**Calculated density, volume per atom and shear modulus for crystals of space group Pm**

The table below lists the density, volume per atom and shear modulus of 15 crystals of space group Pm, all calculated with PET-OMAD-S in UPET.

```
crystal	density (g/cm³)	volume per atom (Å³)	shear modulus (GPa)
Li6CrSiO8	2.5	10.2	36.81
GaAl3N4	4.0	10.7	109.65
HfSi3GeSnN8	5.3	12.6	48.03
AlCu2Ag	8.0	13.6	31.75
HfV3Si4	6.6	13.9	99.14
HfTa3Si4	11.2	15.4	89.61
Ti4Ge3C	5.3	16.5	37.98
SrCa3Br2N2	3.9	20.8	35.70
Al5GaAs2P4	3.1	21.2	40.22
MgZn2CdS4	3.8	21.4	22.98
Zn8TeSe3S4	4.9	21.4	29.40
Al2Ga6Sb2AsP5	4.4	22.4	36.12
ZnCd7TeSe3S4	5.3	26.3	16.43
GaSbAs2	5.3	26.6	9.61
AlGaIn3Sb5	5.4	32.2	22.98
```

For shear modulus, the extremes are GaAl3N4 at 109.65 GPa and GaSbAs2 at 9.61 GPa, the former being the highest and the latter the lowest in the set. Volume per atom and shear modulus broadly run against each other here: a larger volume per atom usually comes with a lower shear modulus. It does not hold for Al5GaAs2P4 against AlCu2Ag: volume per atom 21.2 Å³ against 13.6 Å³, but shear modulus 40.22 GPa against 31.75 GPa, so the shear modulus of Al5GaAs2P4 is higher.